Calculations with SevenNet-0 in SevenNet gave the formation energy, shear modulus and lattice parameter b of 8 crystals of space group P2/m that contain tin. The table below shows the results.

\begin{tabular}{lrrr}
\hline
crystal & formation energy (eV/atom) & shear modulus (GPa) & b (Å) \\
\hline
SiGe2SnO8 & -1.8454 & 117 & 2.946 \\
Hf2GeSnO8 & -2.5928 & 91 & 3.165 \\
Cu3Ag3Au2Sn4 & 0.0006 & 8 & 4.106 \\
BaSrHfSnO6 & -2.8341 & 85 & 4.179 \\
Ni3Ag3Au2Sn4 & -0.0709 & 10 & 4.190 \\
Cu3AuSn4 & -0.0720 & 16 & 4.218 \\
Sn4TeSeS2 & -0.3802 & 18 & 4.252 \\
Sn4Pb2Te3Se3 & -0.4207 & 18 & 4.465 \\
\hline
\end{tabular}

Crystals with a higher formation energy mostly have a lower shear modulus. SiGe2SnO8 and BaSrHfSnO6 are an exception. SiGe2SnO8 has the higher formation energy (−1.8454 eV/atom against −2.8341 eV/atom). Yet its shear modulus is higher, at 117 GPa against 85 GPa.

Calculations of this kind do not show whether all of these crystals can be made. Some of them exist only on paper.